## The shear modulus and mean nearest-neighbour distance of crystals that contain antimony as calculated

Here we gather the calculated shear modulus and mean nearest-neighbour distance of 9 crystals that contain antimony. Every value was obtained with PET-OMat-S using UPET 0.3.1.

| crystal | shear modulus (GPa) | mean nearest-neighbour distance (Å) |
|---|---|---|
| GaIn3SbN3 (Pm) | 32.3 | 2.0874 |
| AlGa3SbAs3 (Pmm2) | 36.1 | 2.5141 |
| Al5Sb3AsP (Cm) | 33.1 | 2.5160 |
| In6SbP5 (P3m1) | 26.3 | 2.6015 |
| MnRhSb6 (C2/m) | 41.8 | 2.6371 |
| In3SbP2 (Pmm2) | 25.8 | 2.6381 |
| Si3Sb4 (I-43d) | 15.0 | 2.6448 |
| AlGa2In3Sb3As3 (P31m) | 21.0 | 2.6509 |
| NbSbTe8 (P422) | 9.4 | 2.9407 |

Of all the crystals in the table, MnRhSb6 has the highest shear modulus, at 41.8 GPa, whereas NbSbTe8 has the lowest shear modulus, at 9.4 GPa. If we order the crystals by shear modulus, we see that those with a higher shear modulus mostly have a smaller mean nearest-neighbour distance, though not in every case. A counterexample is provided by MnRhSb6, whose shear modulus of 41.8 GPa is higher than the 32.3 GPa of GaIn3SbN3, while its mean nearest-neighbour distance (2.6371 Å) is nevertheless larger than the 2.0874 Å of GaIn3SbN3.